### Table of minimum optical phonon frequency and transverse speed of sound for crystals that contain gallium

For 12 crystals that contain gallium, minimum optical phonon frequency and transverse speed of sound were calculated with r2SCAN in GPAW and are tabulated below.

| crystal | structure | min. optical phonon at Γ (cm⁻¹) | transverse speed of sound (km/s) |
|---|---|---|---|
| AlGaCu | half-Heusler | 192.70 | 3.022 |
| GaIn2Sb2As | Imm2 | 46.99 | 2.223 |
| LiGaHg2Te4 | I-4 | 26.01 | 1.506 |
| GaAlAs2 | R3m | 70.85 | 3.203 |
| TiGa | P4/mmm | 202.14 | 3.531 |
| Ga2SbAs | P-4m2 | 67.34 | 2.710 |
| GaAgHg2Te4 | I-4 | 22.23 | 1.501 |
| GaInAs2 | P-4m2 | 63.20 | 2.583 |
| AlGaSbP | Pmm2 | 84.07 | 3.143 |
| GaAgTe2 | I-42d | 32.71 | 1.762 |
| AlGaCo | half-Heusler | 213.83 | 2.932 |
| Ga2AsP | P-4m2 | 93.16 | 3.307 |

With 3.531 km/s, TiGa tops the table in transverse speed of sound. At the bottom is GaAgHg2Te4, with 1.501 km/s. Where the transverse speed of sound is higher, the minimum optical phonon frequency is usually higher too.

Compared with AlGaCo, GaAlAs2 has a higher transverse speed of sound (3.203 km/s, 2.932 km/s) and still a lower minimum optical phonon frequency (70.85 cm⁻¹, 213.83 cm⁻¹). Averaged over the 3 crystals that contain tellurium, the transverse speed of sound is 1.590 km/s. For the rest it is 2.962 km/s.